# Calculated volume per atom and electron mean free path at 300 K of crystals of three elements

Consider the following 7 crystals of three elements. Their volume per atom and electron mean free path at 300 K were calculated using the unnamed code at the r2SCAN level, and the results are given in the table.

| crystal | volume per atom (Å³) | electron mean free path at 300 K (nm) |
|---|---|---|
| Ta2RuW (Heusler) | 16.2 | 35.1 |
| TaNbMo4 (Cmmm) | 16.3 | 22.1 |
| SrCu2Ge2 (I4/mmm) | 18.4 | 12.0 |
| ZrMoC2 (P-6m2) | 11.4 | 11.7 |
| Ti2NbGe6 (C222) | 15.9 | 9.7 |
| Ti2RuMo (Heusler) | 15.0 | 6.3 |
| Sr3MgO (Pm-3m) | 29.9 | 5.8 |

In this table there is no clear relation between the volume per atom and the electron mean free path at 300 K. Ta2RuW and Ti2NbGe6 have almost the same volume per atom, 16.2 Å³ and 15.9 Å³, but clearly different electron mean free paths at 300 K: 35.1 nm and 9.7 nm.

The volume per atom is largest for Sr3MgO (29.9 Å³) and smallest for ZrMoC2 (11.4 Å³). Of the crystals listed, 3 contain molybdenum. Their mean volume per atom is 14.2 Å³, against 20.1 Å³ for the others.